### Table of degree of spin polarisation near the Fermi level and formation energy for crystals that contain vanadium

Below you find the degree of spin polarisation near the Fermi level and formation energy for 6 crystals that contain vanadium. The numbers are calculated values. We used r2SCAN+D3(BJ) in GPAW.

```
crystal,degree of spin polarisation (%),formation energy (eV/atom)
VTe2 (CdI2 type),73.69,-0.439
VPt2Te3Se3 (P3m1),57.25,-0.490
VP2S6 (R3),99.95,-0.557
VSnSe4 (P2/m),61.99,-0.570
VSnSe2S2 (Pm),70.51,-0.668
VSnSe2S2 (P3m1),77.39,-0.676
```

The highest degree of spin polarisation near the Fermi level belongs to VP2S6 (99.95 %). The lowest degree of spin polarisation near the Fermi level belongs to VPt2Te3Se3 (57.25 %). There is no clear link between the degree of spin polarisation near the Fermi level and the formation energy here. The 3 crystals that contain sulfur have a mean degree of spin polarisation near the Fermi level of 82.62 %. For the others the mean is 64.31 %.